For 10 films with (010) faces that contain platinum, the mean nearest-neighbour distance and work function were calculated with PBEsol in Quantum ESPRESSO, and the results are collected in the table.

| crystal | crystal structure | film | mean nearest-neighbour distance (Å) | work function (eV) |
|---|---|---|---|---|
| PdPtSiGe(010) | P2_1/m | 3.6 Å | 2.40 | 4.779 |
| PtGe2(010) | – | 12 Å, Ge at the surface | 2.48 | 4.620 |
| TiPtSi2(010) | P2_1/m | 3.7 Å | 2.38 | 4.556 |
| Pt2Ge3Pb(010) | – | 12 Å, Pb at the surface | 2.52 | 4.128 |
| Cu3Pt(010) | C2/m | 8.1 Å | 2.50 | 4.707 |
| VPt2(010) | Immm | 9.4 Å | 2.62 | 4.870 |
| YPt(010) | Pnma | 4.5 Å | 2.75 | 3.563 |
| NiCu2Pt(010) | C2/m | 6.6 Å | 2.46 | 4.707 |
| TiPt2Ge3(010) | – | 12 Å, Ti at the surface | 2.47 | 3.392 |
| Cu5Pt(010) | Cmmm | 16.1 Å | 2.53 | 4.705 |

The mean nearest-neighbour distance does not follow the work function in any clear way for these crystals. The work function ranges from 3.392 eV for TiPt2Ge3(010) to 4.870 eV for VPt2(010).